Table of band gap and mean nearest-neighbour distance for crystals of space group Pmm2

Listed below are the calculated band gap and mean nearest-neighbour distance of 9 crystals of space group Pmm2. All values come from LAK calculations carried out in VASP.

| crystal | band gap (eV) | mean nearest-neighbour distance (Å) |
|---|---|---|
| BaPbPBr | 0.41 | 2.95 |
| SrPbPBr | 0.39 | 2.86 |
| CaPbPBr | 0.19 | 2.76 |
| SiGe2Pb | 0.00 | 2.57 |
| AlInSbP | 0.69 | 2.56 |
| Si3Ge3SnC | 0.00 | 2.25 |
| TaVN2 | 0.00 | 2.16 |
| TiVN2 | 0.00 | 2.10 |
| ZrHfSn2O6 | 1.84 | 2.09 |

For CaPbPBr 0.19 eV, SrPbPBr 0.39 eV, BaPbPBr 0.41 eV, where one element is replaced by the next one down its group, the band gap increases at each step. Knowing the band gap of a crystal in this table gives no clear indication of its mean nearest-neighbour distance.

It should be borne in mind that such calculations do not establish whether every one of these crystals can be made. Some are known only on paper.